# Data set: Poisson's ratio and formation energy of crystals that contain arsenic

For 12 crystals that contain arsenic, we report the Poisson's ratio and formation energy as obtained from calculations with PBEsol, run in VASP 6.6.1.

| crystal | Poisson's ratio | formation energy (eV/atom) |
|---|---|---|
| CdSnAs2 (I-42d) | 0.3106 | -0.0864 |
| In4Sb3As (P-4m2) | 0.2955 | -0.0930 |
| In5Sb2As3 (I-4m2) | 0.2979 | -0.1285 |
| Ga2InSbAs2 (I-4m2) | 0.2654 | -0.1867 |
| AlIn3SbAsP2 (Cm) | 0.2920 | -0.1868 |
| Al3GaSb2As2 (Cmm2) | 0.2664 | -0.2226 |
| AlGa2In2As5 (R3m) | 0.2800 | -0.2628 |
| Ga2InAs2P (Imm2) | 0.2606 | -0.2852 |
| Na4HgAs2 (R-3m) | 0.2897 | -0.3736 |
| Al3As2P (Imm2) | 0.2717 | -0.4781 |
| FeAsS (P2_1/c) | 0.1875 | -0.5986 |
| K2TaAsO6 (Fm-3m) | 0.2115 | -2.0816 |

- The formation energy ranges from -2.0816 eV/atom for K2TaAsO6 up to -0.0864 eV/atom for CdSnAs2.
- Looking at the Poisson's ratio and the formation energy side by side, the two tend to increase together: a higher Poisson's ratio mostly comes with a higher formation energy.
- An example that runs the other way is Na4HgAs2, whose Poisson's ratio of 0.2897 is higher than the 0.2654 of Ga2InSbAs2, while its formation energy, -0.3736 eV/atom, is lower than the -0.1867 eV/atom found for Ga2InSbAs2.
- A further exception is Al3As2P, which has a higher Poisson's ratio than Ga2InAs2P (0.2717 against 0.2606), yet its formation energy, at -0.4781 eV/atom, is lower than that of Ga2InAs2P, which is -0.2852 eV/atom.